For 9 point defects in crystals that contain molybdenum I computed the distance to the site's neighbours and change in volume per atom with optB88-vdW in CP2K, and the results are collected in the table below.

| crystal | crystal structure | defect | mean distance to neighbours (Å) | change in volume (%) |
|---|---|---|---|---|
| TaMoS4 | P-6m2 | 25% As | 2.8099 | 1.5 |
| WMoTe2Se2 | P3m1 | 8.33% Sb | 2.7902 | -0.3 |
| ReMo3S8 | Imm2 | 6.25% Sb | 2.7881 | 3.0 |
| NbMoSe4 | P-6m2 | 6.25% Sb | 2.7835 | -0.2 |
| Mo | bcc | 12.5% W | 2.7476 | 0.1 |
| NbMoTeSe3 | P3m1 | As-doped, cell of 24 atoms | 2.5847 | -0.6 |
| TaMo2C3 | P-6m2 | 16.7% S | 2.5041 | 5.7 |
| Mg2MoN2Cl | P-6m2 | Bi-doped, cell of 24 atoms | 2.4772 | 5.4 |
| WMoS4 | Pmma | P-doped, cell of 24 atoms | 2.4329 | -0.5 |

The change in volume per atom does not follow the distance to the site's neighbours in any clear way in this set.